The table below lists the maximum atomic spin moment, volume per atom and formation energy of 19 crystals of space group Pm. I calculated all values with PBE in the unnamed plane-wave code.

| crystal | max. spin moment of an atom (μB) | volume per atom (Å³) | formation energy (eV/atom) |
|---|---|---|---|
| Co8Si7Ge | 0.359 | 11.9 | -0.475 |
| Hf2Ti2VSi3 | 0.462 | 16.5 | -0.501 |
| Fe3NiSb3As5 | 0.562 | 17.5 | -0.143 |
| Co2Ni2SiGe | 0.594 | 11.3 | -0.343 |
| FeCo3Ni2P4 | 0.634 | 11.7 | -0.514 |
| NbCo3Ir3Mo | 0.662 | 13.5 | -0.303 |
| Co3NiSiGe | 0.774 | 11.2 | -0.310 |
| Co2Pd2SiGe | 0.797 | 13.2 | -0.367 |
| TaVSe5 | 0.931 | 26.9 | -0.319 |
| Mn3NiSb3As5 | 1.138 | 17.9 | -0.105 |
| Mn3FeP4 | 1.494 | 11.8 | -0.636 |
| In4Co3Ni3AgPd | 1.526 | 17.1 | 0.107 |
| Co10Ag3Pd | 1.806 | 12.8 | 0.229 |
| Cr3TeO8 | 1.892 | 11.7 | -1.532 |
| HfTa3Mn2Sb2 | 1.960 | 17.6 | -0.010 |
| Fe5Ni3B4 | 1.995 | 9.0 | -0.263 |
| NbCr3O8 | 2.052 | 11.4 | -2.079 |
| Mn3FeAs4 | 2.056 | 14.1 | -0.250 |
| Cr3WO8 | 2.131 | 11.3 | -1.916 |

The maximum atomic spin moment ranges from 0.359 μB for Co8Si7Ge to 2.131 μB for Cr3WO8. If I sort the crystals by maximum atomic spin moment, the volumes per atom show no clear pattern along the list. Of the crystals in the table, 3 contain chromium. Their mean maximum atomic spin moment is 2.025 μB, while the others average 1.109 μB.